# Crystals of space group P4/mmm, calculated density, longitudinal speed of sound and bulk modulus

All values in this table were calculated with MACE-MPA-0, using MACE 0.3.16. It covers the density, longitudinal speed of sound and bulk modulus of 13 crystals of space group P4/mmm.

| crystal | density (g/cm³) | longitudinal speed of sound (km/s) | bulk modulus (GPa) |
|---|---|---|---|
| ZnFe2Co4Si | 8.02 | 6.4 | 214.92 |
| Fe6NiPt | 9.81 | 5.4 | 199.25 |
| ScAl2BiO6 | 6.47 | 7.2 | 194.23 |
| BaSrTa2O6 | 8.25 | 5.7 | 171.17 |
| BaSrNb2O6 | 6.04 | 6.6 | 162.80 |
| InNi2Ag | 9.55 | 4.3 | 119.95 |
| Al5Ni | 3.57 | 6.4 | 100.49 |
| SrCo2AsP | 5.92 | 4.8 | 88.82 |
| La2PN | 5.77 | 5.2 | 85.53 |
| CoNiSn4 | 8.11 | 3.9 | 79.96 |
| In2AsP | 6.27 | 4.3 | 71.44 |
| MgSnSe2 | 5.06 | 4.0 | 50.77 |
| NaGdGa6 | 6.33 | 3.5 | 45.58 |

Crystals with a higher longitudinal speed of sound generally had a higher bulk modulus as well. Against the tendency, BaSrNb2O6 shows a higher longitudinal speed of sound than Fe6NiPt (6.6 km/s vs. 5.4 km/s), while its bulk modulus is lower (162.80 GPa vs. 199.25 GPa). Another departure from the tendency was recorded for La2PN against InNi2Ag. Although La2PN had the higher longitudinal speed of sound of the two (5.2 km/s versus 4.3 km/s), its bulk modulus was lower than that of InNi2Ag (85.53 GPa versus 119.95 GPa). A mean longitudinal speed of sound of 6.5 km/s was found for the 3 crystals that contain oxygen, compared with 4.8 km/s for the remainder.